## Calculated mean nearest-neighbour distance and surface energy of films with (0001) faces

Listed below are 10 films with (0001) faces with their mean nearest-neighbour distance and surface energy. All values were calculated with MACE-MPA-0, using MACE.

```
crystal         crystal structure    film  mean nearest-neighbour distance (Å)  surface energy (J/m²)
TaNb2Ru9(0001)              P-3m1  13.3 Å                               2.6720                  2.204
Ge3N4(0001)                P6_3/m   4.6 Å                               1.8017                  1.724
CrRe2(0001)                 P-3m1   6.6 Å                               2.5865                  2.214
Mn3Ga(0001)              P6_3/mmc   6.3 Å                               2.5787                  1.812
Ni(0001)                      hcp   4.0 Å                               2.4488                  1.833
Al2O3(0001)                  R-3c  13.1 Å                               1.8241                  1.543
W3Mo(0001)                   R-3m   4.6 Å                               2.5387                  3.669
MoPb2(0001)                P6_222   7.6 Å                               2.9667                  0.495
Ga2O3(0001)                  R-3c   6.8 Å                               1.8804                  0.895
Sn3N4(0001)                P6_3/m   5.2 Å                               2.0373                  1.348
```

There is no clear relation between the mean nearest-neighbour distance and the surface energy in this table. For Mn3Ga(0001) and W3Mo(0001) the mean nearest-neighbour distance is nearly equal, 2.5787 Å against 2.5387 Å, whilst the surface energy is 1.812 J/m² against 3.669 J/m².